## Effective electron mass, minimum direct gap and effective hole mass for a set of crystals of three elements

Below are effective electron mass, minimum direct gap and effective hole mass of 7 crystals of three elements. They come from LDA calculations run in Quantum ESPRESSO 7.5. The crystal structures were relaxed beforehand with PBEsol.

| crystal | electron mass (mₑ) | minimum direct gap (eV) | hole mass (mₑ) |
|---|---|---|---|
| YInN2 (P-4m2) | 0.2 | 1.45 | 1.0 |
| MgGeO3 (R-3) | 0.3 | 4.06 | 2.0 |
| AuReO4 (I4_1/a) | 0.5 | 0.81 | 1.5 |
| CdSnSe2 (R3m) | 0.1 | 0.67 | 0.7 |
| Cs3I2Br (P4/mmm) | 0.3 | 3.67 | 1.0 |
| ScBO3 (R-3c) | 1.4 | 4.18 | 1.6 |
| Au2GeS3 (Fdd2) | 0.4 | 0.71 | 0.9 |

On the whole, the effective hole mass follows the minimum direct gap upward. The tendency does not hold for Cs3I2Br and AuReO4. Cs3I2Br has a larger minimum direct gap (3.67 eV vs. 0.81 eV). Its effective hole mass is nonetheless smaller (1.0 mₑ vs. 1.5 mₑ). The mean minimum direct gap is 3.02 eV among the 3 crystals that contain oxygen. It is 1.62 eV among the others. ScBO3 has the largest minimum direct gap in the table, at 4.18 eV. CdSnSe2 has the smallest, at 0.67 eV.